Here we compare 10 point defects in crystals that contain oxygen by their gap between filled and empty levels, defect formation energy and outward shift of the neighbours. Every value comes from a PBEsol calculation in the unnamed code.

```json
[
  {"crystal": "AlGaCu2O4", "crystal structure": "C2/m", "defect": "Cu vacancy, +2.4% biaxial strain in the (10-10) plane, cell of 31 atoms", "gap between filled and empty levels (eV)": 0.0, "defect formation energy (eV)": 1.18, "mean outward shift of neighbours (Å)": 0.10},
  {"crystal": "Ca3SiO5", "crystal structure": "R3m", "defect": "O vacancy (site 5 of 9), cell of 26 atoms", "gap between filled and empty levels (eV)": 2.6, "defect formation energy (eV)": 5.76, "mean outward shift of neighbours (Å)": -0.17},
  {"crystal": "SrTa2O6", "crystal structure": "P4/mmm", "defect": "Sr vacancy, cell of 35 atoms", "gap between filled and empty levels (eV)": 0.0, "defect formation energy (eV)": 9.24, "mean outward shift of neighbours (Å)": 0.07},
  {"crystal": "Hf2TiVO8", "crystal structure": "Pm", "defect": "O vacancy (site 6 of 8), cell of 23 atoms", "gap between filled and empty levels (eV)": 0.2, "defect formation energy (eV)": 6.29, "mean outward shift of neighbours (Å)": -0.09},
  {"crystal": "ZrHfGe2O8", "crystal structure": "I-4", "defect": "O vacancy (site 2 of 2), cell of 23 atoms", "gap between filled and empty levels (eV)": 2.7, "defect formation energy (eV)": 4.01, "mean outward shift of neighbours (Å)": -0.34},
  {"crystal": "CaCdBi4O12", "crystal structure": "Pm", "defect": "O vacancy (site 2 of 8), cell of 35 atoms", "gap between filled and empty levels (eV)": 0.4, "defect formation energy (eV)": 0.91, "mean outward shift of neighbours (Å)": 0.10},
  {"crystal": "SiGeO4", "crystal structure": "Pmn2_1", "defect": "Si-on-Ge antisite, cell of 48 atoms", "gap between filled and empty levels (eV)": 3.0, "defect formation energy (eV)": -3.11, "mean outward shift of neighbours (Å)": -0.07},
  {"crystal": "ZrHf2TiO8", "crystal structure": "P-42m", "defect": "Hf vacancy, cell of 47 atoms", "gap between filled and empty levels (eV)": 0.0, "defect formation energy (eV)": 16.47, "mean outward shift of neighbours (Å)": 0.21},
  {"crystal": "Cd3Cu2Sn3O8", "crystal structure": "C2", "defect": "O vacancy (next to 1 Cu and 1 Sn), cell of 31 atoms", "gap between filled and empty levels (eV)": 0.4, "defect formation energy (eV)": 2.97, "mean outward shift of neighbours (Å)": -0.32},
  {"crystal": "LiAl5O8", "crystal structure": "Pmna", "defect": "Al vacancy (site 3 of 3), cell of 27 atoms", "gap between filled and empty levels (eV)": 0.0, "defect formation energy (eV)": 12.37, "mean outward shift of neighbours (Å)": 0.17}
]
```

Crystals with a larger gap between filled and empty levels mostly have a smaller outward shift of the neighbours. Compare the Si-on-Ge antisite in SiGeO4 with the O vacancy in Cd3Cu2Sn3O8. The gap between filled and empty levels is larger for the Si-on-Ge antisite in SiGeO4, 3.0 eV against 0.4 eV, and still the outward shift of the neighbours of the Si-on-Ge antisite in SiGeO4 is larger: -0.07 Å against -0.32 Å.